The Poisson's ratio and volume per atom of crystals that contain iron, as calculated

The table lists Poisson's ratio and volume per atom for 10 crystals that contain iron. I calculated every value with SevenNet-l3i5, running SevenNet 0.13.0.

```
crystal            Poisson's ratio  volume per atom (Å³)
FeCo12Ir (R-3)               0.259                 11.21
Fe2CoNi2 (P4/m)              0.330                 11.09
VFe3N (Pm-3m)                0.341                 10.16
FeCoB2 (Amm2)                0.347                  7.87
FeCoNiPd (P2/m)              0.347                 12.34
Fe2Pd3Pt3 (P4mm)             0.358                 14.88
V6FeAu (Pm-3)                0.369                 13.56
FeAsO3 (R3m)                 0.377                 13.50
FeRu2Pb (Heusler)            0.387                 15.51
Fe2NiSn (F-43m)              0.442                 13.52
```

The highest Poisson's ratio belongs to Fe2NiSn (0.442), while FeCo12Ir has the lowest (0.259). There is a tendency for a larger volume per atom to come with a higher Poisson's ratio. FeCo12Ir and FeCoB2 go the other way. The volume per atom is 11.21 Å³ for FeCo12Ir and 7.87 Å³ for FeCoB2, so larger for FeCo12Ir, but the Poisson's ratio of FeCo12Ir is lower, 0.259 against 0.347.